Comparing effective electron mass, band gap and effective hole mass in crystals of space group Cm

The table below collects the effective electron mass, band gap and effective hole mass for 12 crystals of space group Cm, computed with PBE+D3(BJ) in CP2K. Just so it's clear where the structures come from, they had been relaxed with PBEsol beforehand, not with the method used for these values. The mean atomic mass column isn't a calculated result, since it simply follows from the formula.

```json
[
  {"crystal": "Mg2Al3GaO8", "mean atomic mass (u)": 23.38, "electron mass (mₑ)": 0.330, "band gap (eV)": 3.4, "hole mass (mₑ)": 1.2},
  {"crystal": "Al3GaO6", "mean atomic mass (u)": 24.67, "electron mass (mₑ)": 0.367, "band gap (eV)": 3.9, "hole mass (mₑ)": 3.7},
  {"crystal": "MgZn4O5", "mean atomic mass (u)": 36.58, "electron mass (mₑ)": 0.194, "band gap (eV)": 1.1, "hole mass (mₑ)": 0.6},
  {"crystal": "SiGeSnN4", "mean atomic mass (u)": 39.35, "electron mass (mₑ)": 0.272, "band gap (eV)": 1.3, "hole mass (mₑ)": 0.7},
  {"crystal": "AlGaSbP", "mean atomic mass (u)": 62.36, "electron mass (mₑ)": 0.105, "band gap (eV)": 0.4, "hole mass (mₑ)": 0.2},
  {"crystal": "AlIn5As2P4", "mean atomic mass (u)": 72.90, "electron mass (mₑ)": 0.049, "band gap (eV)": 0.5, "hole mass (mₑ)": 0.1},
  {"crystal": "Cs4Si2AsP3", "mean atomic mass (u)": 75.57, "electron mass (mₑ)": 0.553, "band gap (eV)": 1.2, "hole mass (mₑ)": 0.7},
  {"crystal": "Al3Ga3Sb5P", "mean atomic mass (u)": 77.49, "electron mass (mₑ)": 0.200, "band gap (eV)": 0.4, "hole mass (mₑ)": 0.1},
  {"crystal": "Cs4Si2As3P", "mean atomic mass (u)": 84.35, "electron mass (mₑ)": 0.560, "band gap (eV)": 1.1, "hole mass (mₑ)": 0.7},
  {"crystal": "GaAlSb2", "mean atomic mass (u)": 85.06, "electron mass (mₑ)": 0.055, "band gap (eV)": 0.6, "hole mass (mₑ)": 0.1},
  {"crystal": "Rb2Ge2I3Br3", "mean atomic mass (u)": 93.66, "electron mass (mₑ)": 0.106, "band gap (eV)": 0.5, "hole mass (mₑ)": 0.1},
  {"crystal": "ZnCd3HgTe5", "mean atomic mass (u)": 124.12, "electron mass (mₑ)": 0.044, "band gap (eV)": 0.5, "hole mass (mₑ)": 0.1}
]
```

Nothing in the table has an effective electron mass above that of Cs4Si2As3P, 0.560 mₑ, or below that of ZnCd3HgTe5, 0.044 mₑ. As a rough rule in this table, a larger effective hole mass goes along with a larger effective electron mass, with some exceptions. Take AlGaSbP and Al3Ga3Sb5P, though. The effective hole mass of AlGaSbP is larger, 0.2 mₑ to 0.1 mₑ, but its effective electron mass, at 0.105 mₑ, is smaller than the 0.200 mₑ of Al3Ga3Sb5P. If you put Mg2Al3GaO8 next to Cs4Si2AsP3, you see the tendency fail again. The effective hole mass of Mg2Al3GaO8 is larger (1.2 mₑ against 0.7 mₑ), but its effective electron mass (0.330 mₑ) is smaller than that of Cs4Si2AsP3 (0.553 mₑ). On average, the 3 crystals that contain silicon come to an effective electron mass of 0.462 mₑ, while the remaining crystals average 0.161 mₑ.